**Results for crystals of space group P3m1: elastic constant C13, density and Young's modulus**

Runs in the unnamed plane-wave code with r2SCAN gave the elastic constant C13, density and Young's modulus of the 8 crystals of space group P3m1 listed in the table.

| crystal | C13 (GPa) | density (g/cm³) | Young's modulus (GPa) |
|---|---|---|---|
| Zn3TeSeS | 35 | 5.1 | 75.5 |
| Al2InSbAs2 | 32 | 4.6 | 84.7 |
| TiAlCu | 71 | 5.2 | 136.5 |
| AlGa2Sb2As | 28 | 5.0 | 93.4 |
| TaNbMoP3 | 157 | 8.3 | 329.2 |
| MoSiC2 | 145 | 5.3 | 240.9 |
| Zn2Hg2SeS3 | 44 | 6.3 | 57.6 |
| Ga2InAs2N | 48 | 5.6 | 41.8 |

Of the crystals in the table, TaNbMoP3 had the highest density (8.3 g/cm³) and Al2InSbAs2 the lowest density (4.6 g/cm³). A higher elastic constant C13 tended to go with a higher density in this table. One case ran the other way: TiAlCu, with the higher elastic constant C13 (71 GPa against 44 GPa for Zn2Hg2SeS3), had a density of 5.2 g/cm³, lower than the 6.3 g/cm³ of Zn2Hg2SeS3. The 3 crystals that contain aluminium had a mean density of 4.9 g/cm³. The others had a mean of 6.1 g/cm³.